For 10 point defects in crystals that contain silicon we ran PET-MAD-S 1.6 calculations in UPET 0.3.1. The table shows the resulting change in volume per atom and distance to the site's neighbours.

\begin{tabular}{lrrrr}
\hline
crystal & crystal structure & defect & change in volume (\%) & mean distance to neighbours (Å) \\
\hline
W3Si5Ge & Fmm2 & 20\% In & 7.874 & 2.73 \\
TiTaSi2Ge2 & C2 & 25\% In & 5.981 & 2.85 \\
Si3Ge4C & Pm & 12.5\% Sb & 3.607 & 2.55 \\
Hf3Ti4TaSi8 & Pm & 12.5\% Al & 1.455 & 2.65 \\
ZrTiSi4 & Amm2 & Hf-doped, cell of 30 atoms & 1.395 & 2.73 \\
SiGe5 & I-4m2 & As-doped, cell of 30 atoms & 1.034 & 2.51 \\
CoNi3Si8 & Pm-3m & 6.25\% Al & 0.906 & 2.36 \\
Si7Sn & P3m1 & As-doped, cell of 32 atoms & 0.297 & 2.47 \\
Si13Ge3 & Cm & P-doped, cell of 32 atoms & -0.424 & 2.38 \\
TiSiC2 & P3m1 & Al-doped, cell of 36 atoms & -0.564 & 1.98 \\
\hline
\end{tabular}

If you compare pairs of crystals, the one with the larger distance to the site's neighbours mostly also has the larger change in volume per atom. The tendency does not hold for Hf-doped ZrTiSi4 and Si3Ge4C with 12.5% Sb. The distance to the site's neighbours of Hf-doped ZrTiSi4 is 2.73 Å and that of Si3Ge4C with 12.5% Sb is 2.55 Å, but the change in volume per atom of Hf-doped ZrTiSi4 (1.395 %) is smaller than that of Si3Ge4C with 12.5% Sb (3.607 %). The largest distance to the site's neighbours in the table belongs to TiTaSi2Ge2 with 25% In (2.85 Å). The smallest distance to the site's neighbours belongs to Al-doped TiSiC2 (1.98 Å).